### Results for crystals of two elements: formation energy and volume per atom

The 16 crystals of two elements in the following table were each treated with HSE06 in VASP, and the table shows the calculated formation energy and volume per atom.

| crystal | formation energy (eV/atom) | volume per atom (Å³) |
|---|---|---|
| Ga2O3 (R-3c) | -1.963 | 9.672 |
| SiN (Pnnm) | -0.957 | 12.428 |
| AlIr (CsCl type) | -1.183 | 13.332 |
| SiO2 (P6_222) | -2.971 | 13.682 |
| TaP (I4_1md) | -1.100 | 15.521 |
| PtW3 (Pm-3n) | 0.067 | 15.555 |
| TaP (rock salt) | -0.478 | 15.790 |
| TiSe2 (Pca2_1) | -1.035 | 20.073 |
| AuSn (NiAs type) | -0.137 | 23.026 |
| SnS (rock salt) | -0.329 | 24.331 |
| Ga2Se3 (Cc) | -0.703 | 25.340 |
| ZnTe (P6_422) | -0.450 | 26.057 |
| CaBr2 (fluorite) | -2.188 | 30.405 |
| CdTe (P6_422) | -0.471 | 31.370 |
| BaPb2 (CdI2 type) | -0.572 | 37.869 |
| BaBr2 (fluorite) | -2.517 | 38.394 |

For this set of crystals, the volume per atom neither rises nor falls consistently with the formation energy. With a formation energy of -0.478 eV/atom, TaP (rock salt) is very close to CdTe (-0.471 eV/atom), but the volume per atom differs markedly between the two (15.790 Å³ against 31.370 Å³). The largest volume per atom here is that of BaBr2, 38.394 Å³, and the smallest is found for Ga2O3, 9.672 Å³.